Films with (11-20) faces: calculated electron affinity, ionisation energy and band gap

The electron affinity, ionisation energy and band gap given below for 11 films with (11-20) faces were obtained from PBE+D3(BJ) calculations performed with SIESTA. All calculations used structures that had been relaxed beforehand with PBE.

| crystal | crystal structure | film | electron affinity (eV) | ionisation energy (eV) | band gap (eV) |
|---|---|---|---|---|---|
| LaAgO2(11-20) | P6_3/mmc | 3.8 Å | 1.59 | 4.524 | 2.9 |
| SiSnC2(11-20) | P3m1 | 8.4 Å | 4.33 | 4.666 | 0.3 |
| In5As3P2(11-20) | R3m | 6.5 Å | 4.28 | 4.935 | 0.7 |
| AlIn4As3P2(11-20) | R3m | 8.5 Å | 3.76 | 5.021 | 1.3 |
| In4SbAs3(11-20) | P3m1 | 4.4 Å | 3.35 | 5.111 | 1.8 |
| AlGaPN(11-20) | R3m | 5.3 Å | 4.50 | 5.149 | 0.7 |
| Al3GaAs3P(11-20) | R3m | 10.0 Å | 4.31 | 5.179 | 0.9 |
| MgHgTeSe(11-20) | R3m | 11.2 Å | 3.84 | 5.186 | 1.3 |
| Al2Ga3As5(11-20) | R3m | 4.1 Å | 3.45 | 5.263 | 1.8 |
| LiInTe2(11-20) | P3m1 | 9.2 Å | 4.26 | 5.373 | 1.1 |
| Zn3CdS4(11-20) | P3m1 | 5.9 Å | 3.35 | 6.008 | 2.7 |

Crystals with a larger band gap generally have a smaller electron affinity, although the trend is not without exceptions. The trend does not hold for AlGaPN(11-20) and SiSnC2(11-20). The band gap is larger for AlGaPN(11-20) (0.7 eV) than for SiSnC2(11-20) (0.3 eV), but the electron affinity of AlGaPN(11-20), 4.50 eV, is larger than the 4.33 eV of SiSnC2(11-20). Taking the 4 entries that contain phosphorus separately, we obtain a mean band gap of 0.9 eV, against 1.7 eV for the rest of the table.